Computed formation energy and mean nearest-neighbour distance of selected crystals that contain phosphorus

The formation energy and mean nearest-neighbour distance given here for 17 crystals that contain phosphorus are calculated values (PBE, VASP). Values of the mean atomic mass were obtained from the formula, not from the calculations.

```
crystal             formation energy (eV/atom)  mean atomic mass (u)  mean nearest-neighbour distance (Å)
Al3PN2 (P3m1)                           −0.839                  23.3                                 1.98
AsPO5 (Cc)                              −1.453                  26.6                                 1.59
NbPO4 (Cmcm)                            −2.192                  31.3                                 1.64
K2NaAlAsP (Ima2)                        −0.570                  39.0                                 2.83
GaAlP2 (F-43m)                          −0.524                  39.7                                 2.38
YAlP2 (P3m1)                            −0.736                  44.5                                 2.47
Ge3P4 (P6_3/m)                           0.236                  48.8                                 2.37
Al8In2SbAs4P5 (Cm)                      −0.434                  51.1                                 2.44
Mn4CoP (P4/mcc)                         −0.068                  51.6                                 2.22
In2B2AsP3 (Fmm2)                         0.099                  52.4                                 2.20
CoCuAs2P2 (P1)                          −0.123                  55.7                                 2.28
Al2GaIn4P7 (R3m)                        −0.340                  57.1                                 2.46
Al2GaIn3As4P2 (C2)                      −0.335                  69.1                                 2.50
In3As2P (I-4m2)                         −0.232                  87.5                                 2.64
In7Sb3As3P (Imm2)                       −0.160                 101.8                                 2.72
SnPbPBr (P2/m)                          −0.359                 109.2                                 2.95
AlAuPt10P2 (Pmmm)                       −0.390                 159.8                                 2.52
```

The mean nearest-neighbour distance tends to increase with the mean atomic mass: crystals whose mean atomic mass is higher mostly have a larger mean nearest-neighbour distance. One deviation concerns CoCuAs2P2 and K2NaAlAsP: with 55.7 u against 39.0 u, CoCuAs2P2 has the higher mean atomic mass, yet its mean nearest-neighbour distance, 2.28 Å, is smaller than the 2.83 Å of K2NaAlAsP. Likewise, the mean atomic mass of In2B2AsP3 (52.4 u) is higher than that of GaAlP2 (39.7 u), while the mean nearest-neighbour distance of In2B2AsP3 (2.20 Å) is smaller than that of GaAlP2 (2.38 Å). Among the listed crystals, the mean nearest-neighbour distance is largest for SnPbPBr (2.95 Å) and smallest for AsPO5 (1.59 Å).